For 12 point defects in crystals that contain germanium, the table gives the maximum shift of a host atom and density of states near the Fermi level as calculated with PBEsol in VASP.

<table>
<tr><th>crystal</th><th>crystal structure</th><th>defect</th><th>max. shift of a host atom (Å)</th><th>DOS within 0.4 eV of the Fermi level (states/eV per atom)</th></tr>
<tr><td>Pt2SiGe</td><td>Pmma</td><td>Ge-on-Pt antisite (next to 2 Ge and 4 Si), cell of 32 atoms</td><td>0.108</td><td>0.312</td></tr>
<tr><td>Si3Ge3SnC</td><td>P3m1</td><td>C-on-Si antisite (site 1 of 3), cell of 32 atoms</td><td>0.299</td><td>0.096</td></tr>
<tr><td>SiGe2Sn3</td><td>P3m1</td><td>Ge vacancy (next to 1 Ge and 3 Si), cell of 23 atoms</td><td>2.062</td><td>0.302</td></tr>
<tr><td>MnAlGe</td><td>P4/nmm</td><td>Al-on-Ge antisite, cell of 24 atoms</td><td>0.046</td><td>0.521</td></tr>
<tr><td>Si4GeSn2C5</td><td>Pm</td><td>C-on-Sn antisite (4-fold site), cell of 24 atoms</td><td>0.515</td><td>0.140</td></tr>
<tr><td>LiPd2Ge</td><td>Heusler</td><td>Li vacancy, cell of 31 atoms</td><td>0.044</td><td>0.479</td></tr>
<tr><td>Si4Ge2SnC3</td><td>R3m</td><td>Li interstitial, cell of 31 atoms</td><td>0.131</td><td>0.204</td></tr>
<tr><td>Si2Ge5Sn</td><td>P3m1</td><td>Ge-on-Si antisite (site 1 of 2), cell of 32 atoms</td><td>0.037</td><td>0.096</td></tr>
<tr><td>Si4GeSn3</td><td>R3m</td><td>Si vacancy (site 3 of 4), cell of 31 atoms</td><td>0.447</td><td>0.184</td></tr>
<tr><td>Si5GeSnC5</td><td>P3m1</td><td>Ge-on-C antisite (site 2 of 5), cell of 36 atoms</td><td>0.613</td><td>0.155</td></tr>
<tr><td>Ti3Ir3Si2Ge</td><td>P-6</td><td>Ir-on-Si antisite (next to 6 Ir and 3 Ti), cell of 27 atoms</td><td>0.456</td><td>0.592</td></tr>
<tr><td>Ti5Ge3</td><td>P6_3/mcm</td><td>C interstitial, cell of 33 atoms</td><td>0.111</td><td>0.702</td></tr>
</table>

Across these crystals, the density of states near the Fermi level gives no clear indication of the maximum shift of a host atom. In the table, the largest maximum shift of a host atom belongs to the Ge vacancy in SiGe2Sn3 (2.062 Å) and the smallest maximum shift of a host atom to the Ge-on-Si antisite in Si2Ge5Sn (0.037 Å).